The table below gives the density of states near the Fermi level and Fermi velocity of 10 crystals of space group R-3m, calculated with MS2 in VASP. Before these calculations, the structures had been relaxed with PBEsol, which is not the method used for the values here. The mean atomic mass follows from the formula of each crystal and was not calculated.

```
crystal	DOS within 0.2 eV of the Fermi level (states/eV per atom)	mean Fermi velocity (×10⁵ m/s)	mean atomic mass (u)
Co2PF	0.7	2.8	42.0
ZrNbC2	0.3	6.6	52.0
Nb2CN	0.3	7.5	53.0
Fe2TeO	0.8	3.0	63.8
ZrTaC2	0.3	7.5	74.0
FeRu	0.9	4.8	78.5
Zn2AsI	0.2	7.0	83.1
Cu3Pt	0.3	8.7	96.4
CoPt	1.1	4.0	127.0
Hg2AsI	0.4	6.2	150.8
```

- Compare density of states near the Fermi level and Fermi velocity and you find that the higher the density of states near the Fermi level, the lower the Fermi velocity, in most but not all cases.
- Cu3Pt and Zn2AsI run against this: Cu3Pt has the higher density of states near the Fermi level (0.3 states/eV per atom against 0.2 states/eV per atom), yet its Fermi velocity is higher (8.7 ×10⁵ m/s against 7.0 ×10⁵ m/s).
- Here is a further case. Compare FeRu, whose density of states near the Fermi level is 0.9 states/eV per atom, with Co2PF, whose density of states near the Fermi level is 0.7 states/eV per atom. Although FeRu has the higher density of states near the Fermi level, its Fermi velocity of 4.8 ×10⁵ m/s is higher than the 2.8 ×10⁵ m/s found for Co2PF.
- Among the crystals that contain carbon, of which there are 3, the Fermi velocity averages 7.2 ×10⁵ m/s. The rest of the table averages 5.2 ×10⁵ m/s.
- If we sort the table by Fermi velocity, Cu3Pt comes out on top with 8.7 ×10⁵ m/s and Co2PF at the bottom with 2.8 ×10⁵ m/s.